Each of the 6 films that contain indium in the table was calculated with LDA in GPAW, and the columns give the resulting work function and density of states near the Fermi level. A prior relaxation with r2SCAN provided the crystal structures for these calculations.

| crystal | crystal structure | film | work function (eV) | DOS within 0.2 eV of the Fermi level (states/eV per atom) |
|---|---|---|---|---|
| AlInAs2(10-10) | P-3m1 | 13.3 Å | 5.14 | 0.43 |
| InAs(110) | rock salt | 12.0 Å | 4.85 | 0.58 |
| InAgSn(11-20) | P3m1 | 3.5 Å | 4.58 | 0.77 |
| Cr2In(110) | I4/mmm | 10.6 Å | 4.85 | 1.04 |
| Zr3AlIn2(110) | P4/mmm | 6.5 Å | 4.01 | 1.12 |
| V2In(100) | I4/mmm | 7.9 Å | 3.87 | 1.24 |

The density of states near the Fermi level ranges from 0.43 states/eV per atom for AlInAs2(10-10) to 1.24 states/eV per atom for V2In(100). The density of states near the Fermi level generally runs against the work function: a larger work function mostly comes with a lower density of states near the Fermi level. Compare Cr2In(110) and InAgSn(11-20): the work function is 4.85 eV for Cr2In(110) and 4.58 eV for InAgSn(11-20), yet the density of states near the Fermi level of Cr2In(110), 1.04 states/eV per atom, is higher than that of InAgSn(11-20), 0.77 states/eV per atom.